# Results for point defects in crystals that contain magnesium: defect formation energy and outward shift of the neighbours

This table holds calculated defect formation energy and outward shift of the neighbours for 9 point defects in crystals that contain magnesium, obtained with MACE-MPA-0 in MACE.

| crystal | crystal structure | defect | defect formation energy (eV) | mean outward shift of neighbours (Å) |
|---|---|---|---|---|
| Mg6Te2SeS3 | Pmm2 | S-on-Te antisite (site 2 of 2), cell of 24 atoms | -0.9 | -0.254 |
| Mg2VGaP4 | I-4 | V-on-Mg antisite (site 1 of 2), cell of 32 atoms | 0.9 | -0.210 |
| MgSi2B2 | Pnnm | Si-on-Mg antisite, cell of 30 atoms | 1.3 | -0.069 |
| MgGaInO4 | R3m | In-on-Ga antisite, cell of 28 atoms | 1.3 | 0.128 |
| NaMgAs | P4/nmm | Mg vacancy, cell of 47 atoms | 1.8 | 0.136 |
| MgAl2Cu | Cmcm | Mg-on-Cu antisite, cell of 32 atoms | 1.8 | 0.147 |
| SrMg2Sb2 | P-3m1 | Sr vacancy, cell of 29 atoms | 3.6 | -0.026 |
| MgGa2O4 | Imma | O vacancy (next to 3 Ga and 1 Mg), cell of 27 atoms | 5.4 | -0.019 |
| Mg2SiGeN4 | I-4 | Si vacancy, cell of 39 atoms | 12.2 | 0.178 |

Of all entries, the outward shift of the neighbours was largest for the Si vacancy in Mg2SiGeN4 (0.178 Å) and smallest for the S-on-Te antisite in Mg6Te2SeS3 (-0.254 Å). Crystals with a higher defect formation energy mostly had a larger outward shift of the neighbours as well. The O vacancy in MgGa2O4 and the Mg-on-Cu antisite in MgAl2Cu went against this. The O vacancy in MgGa2O4 had the higher defect formation energy, 5.4 eV against 1.8 eV, but its outward shift of the neighbours, -0.019 Å, was smaller than the 0.147 Å of the Mg-on-Cu antisite in MgAl2Cu.